The table below lists minimum direct gap and ionisation energy for 9 films with (111) faces, all calculated with LDA in CP2K 2026.2.

| crystal | crystal structure | film | minimum direct gap (eV) | ionisation energy (eV) |
|---|---|---|---|---|
| Ge(111) | diamond | 13.1 Å, H-capped | 0.5 | 3.95 |
| Na2Te(111) | antifluorite | 16.4 Å | 2.1 | 4.37 |
| CaCl2(111) | fluorite | 7.6 Å | 5.1 | 7.55 |
| Si(111) | diamond | 9.4 Å, H-capped | 1.9 | 4.75 |
| CaF2(111) | – | 9 Å, F at the surface | 7.0 | 8.26 |
| Mg2C(111) | antifluorite | 15.7 Å | 1.1 | 2.85 |
| Ca3Cl2F4(111) | – | 9 Å, Cl at the surface | 5.5 | 9.05 |
| Ag2O(111) | Pn-3m | 5.4 Å | 0.7 | 5.70 |
| Ca3Br2F4(111) | – | 9 Å, Br at the surface | 4.3 | 8.05 |

Of all entries, CaF2(111) shows the largest minimum direct gap, 7.0 eV, and Ge(111) the smallest, 0.5 eV. Mostly, the crystals with a higher ionisation energy also show a larger minimum direct gap. An exception shows up with Ag2O(111), whose ionisation energy of 5.70 eV is higher than that of Na2Te(111) (4.37 eV). Its minimum direct gap, 0.7 eV, is nonetheless smaller than the 2.1 eV of Na2Te(111). Averaged over the 4 crystals that contain calcium, the minimum direct gap is 5.5 eV, compared with 1.3 eV for the rest.